# Elastic constant C11 and bulk modulus for a set of crystals that contain iridium

We calculated the elastic constant C11 and bulk modulus of 20 crystals that contain iridium with MACE-MPA-0, using MACE. The results are collected in the table.

| crystal | C11 (GPa) | bulk modulus (GPa) |
|---|---|---|
| Ir4Si3Ge (R3) | 410.0 | 272 |
| HfIr3 (Cu3Au type) | 410.1 | 271 |
| Co2Ir (CdI2 type) | 492.4 | 258 |
| CrIr (P4/mmm) | 483.5 | 245 |
| NbIr2Mo5 (P-4m2) | 405.9 | 227 |
| MnCoIrGe (F-43m) | 241.2 | 221 |
| AlIr2Si2 (P-3m1) | 304.2 | 207 |
| NiCu3Ir2 (P-3m1) | 362.7 | 203 |
| TiIrAs (half-Heusler) | 256.4 | 195 |
| Al2CuIr (Heusler) | 202.3 | 189 |
| GaIr3Ge2 (P6/mmm) | 315.4 | 188 |
| NbAl2Ir (I-4m2) | 218.3 | 181 |
| Cu3Ir (P6_3/mmc) | 245.1 | 167 |
| CoIrSi4 (P4/mmm) | 229.2 | 165 |
| HoIr2Sn2 (I4/mmm) | 148.4 | 133 |
| CaIrSO2 (P4/mmm) | 284.3 | 129 |
| LiMg2In2Ir3 (P-4m2) | 222.8 | 124 |
| Al9NiAgIr (P4mm) | 168.5 | 116 |
| ThCdIr (P-62m) | 142.1 | 115 |
| Sr2TiIrS6 (I4/m) | 122.8 | 80 |

Crystals with a higher bulk modulus mostly have a higher elastic constant C11 as well. The tendency does not hold for Al2CuIr and CaIrSO2. With 189 GPa against 129 GPa, Al2CuIr has the higher bulk modulus, but with 202.3 GPa against 284.3 GPa, its elastic constant C11 is lower. No crystal in the table exceeds the elastic constant C11 of Co2Ir, which is 492.4 GPa, and none falls below that of Sr2TiIrS6, which is 122.8 GPa.